# Crystals that contain yttrium: formation energy, density and volume per atom

The formation energy, density and volume per atom shown here were obtained from MACE-MPA-0+D3(BJ) calculations in MACE 0.3.16 for 11 crystals that contain yttrium.

```json
[
  {"crystal": "YGaInN3", "structure": "Cm", "formation energy (eV/atom)": -0.72, "density (g/cm³)": 5.915, "volume per atom (Å³)": 14.8},
  {"crystal": "YAlGa2N4", "structure": "Cmm2", "formation energy (eV/atom)": -0.97, "density (g/cm³)": 5.153, "volume per atom (Å³)": 12.5},
  {"crystal": "YSc2InN4", "structure": "R3m", "formation energy (eV/atom)": -1.46, "density (g/cm³)": 5.871, "volume per atom (Å³)": 12.4},
  {"crystal": "LuYIn2O6", "structure": "I-42m", "formation energy (eV/atom)": -2.46, "density (g/cm³)": 7.393, "volume per atom (Å³)": 13.2},
  {"crystal": "Y2Se2O", "structure": "Pnma", "formation energy (eV/atom)": -2.60, "density (g/cm³)": 5.449, "volume per atom (Å³)": 21.4},
  {"crystal": "KYTi2O6", "structure": "I-42m", "formation energy (eV/atom)": -3.19, "density (g/cm³)": 4.643, "volume per atom (Å³)": 11.4},
  {"crystal": "LaY2AlO6", "structure": "Cm", "formation energy (eV/atom)": -3.45, "density (g/cm³)": 5.333, "volume per atom (Å³)": 13.7},
  {"crystal": "YScAl2O6", "structure": "P-3m1", "formation energy (eV/atom)": -3.46, "density (g/cm³)": 4.247, "volume per atom (Å³)": 11.1},
  {"crystal": "YTaO4", "structure": "P2_1/c", "formation energy (eV/atom)": -3.47, "density (g/cm³)": 7.337, "volume per atom (Å³)": 12.6},
  {"crystal": "LaYTa2O8", "structure": "C2", "formation energy (eV/atom)": -3.47, "density (g/cm³)": 7.591, "volume per atom (Å³)": 13.1},
  {"crystal": "Y2O3", "structure": "P6/mmm", "formation energy (eV/atom)": -3.53, "density (g/cm³)": 3.982, "volume per atom (Å³)": 18.8}
]
```

LaYTa2O8 came out with the highest density, 7.591 g/cm³, and Y2O3 with the lowest density, 3.982 g/cm³. I looked for a link between density and formation energy but found none that was clear in these data. The mean density was 4.911 g/cm³ for the 3 crystals that contain aluminium and 6.023 g/cm³ for the remaining ones.

The calculations did not establish whether all of the crystals can be synthesised, and some of them are known only on paper.